# Calculated formation energy and volume per atom of crystals of space group Fddd

SevenNet 0.13.0 calculations with SevenNet-0+D3(BJ) provided the formation energy and volume per atom of the 7 crystals of space group Fddd in the table.

| crystal | formation energy (eV/atom) | volume per atom (Å³) |
|---|---|---|
| InBrO | -1.086 | 17.9 |
| Au2SO4 | -0.659 | 16.6 |
| Ag2SO4 | -0.931 | 13.8 |
| InClO | -1.298 | 16.2 |
| InHO | -0.782 | 12.0 |
| Na2SO4 | -1.954 | 12.5 |
| InOF | -2.075 | 13.0 |

The highest and lowest values of the formation energy are those of Au2SO4 (-0.659 eV/atom) and InOF (-2.075 eV/atom). No clear relation between the volume per atom and the formation energy is apparent in the table.